For 11 crystals that contain sulfur, the mean nearest-neighbour distance and density were calculated with revTPSS, using VASP. The table collects the results. Mean atomic masses are given by the formula of each crystal and are not results of the calculations.

| crystal | structure | mean atomic mass (u) | mean nearest-neighbour distance (Å) | density (g/cm³) |
|---|---|---|---|---|
| Ba2SeS | P4/mmm | 96.4 | 3.264 | 4.60 |
| Pb2TeS | P4/mmm | 143.5 | 3.123 | 7.81 |
| Pb4TeS3 | Pm-3m | 131.6 | 3.055 | 7.66 |
| Sn2TeS | P4/mmm | 99.3 | 3.045 | 5.83 |
| PbSnS2 | P4/mmm | 97.5 | 2.942 | 6.35 |
| Ge2TeS | P4/mmm | 76.2 | 2.851 | 5.46 |
| LiBiS2 | P4/mmm | 70.0 | 2.715 | 5.42 |
| Na3SbS4 | I-43m | 39.9 | 2.578 | 2.88 |
| Zn2Hg2PbS5 | Imm2 | 89.9 | 2.449 | 6.12 |
| Cu3SbS4 | P-43m | 55.1 | 2.402 | 4.62 |
| PdSeS | Pca2_1 | 72.5 | 2.288 | 5.78 |

- Pb2TeS has the highest density in the table, 7.81 g/cm³, and Na3SbS4 has the lowest, at 2.88 g/cm³.
- The density and the mean atomic mass tend to rise together: a higher density usually comes with a higher mean atomic mass.
- The tendency does not hold for PdSeS and Ba2SeS. The density of PdSeS is higher (5.78 g/cm³ against 4.60 g/cm³), but its mean atomic mass is lower (72.5 u against 96.4 u).
- Volume per atom: 34.785 Å³ for Ba2SeS, 20.829 Å³ for PdSeS. This explains why Ba2SeS is less dense than PdSeS even with the heavier atoms, because density is mass per atom divided by volume per atom.
- In the series Ge2TeS 5.46 g/cm³, Sn2TeS 5.83 g/cm³, Pb2TeS 7.81 g/cm³, only one element changes, moving down its group, and each step raises the density.
- For the density, the mean is 6.98 g/cm³ over the 4 crystals that contain lead and 4.94 g/cm³ over all others.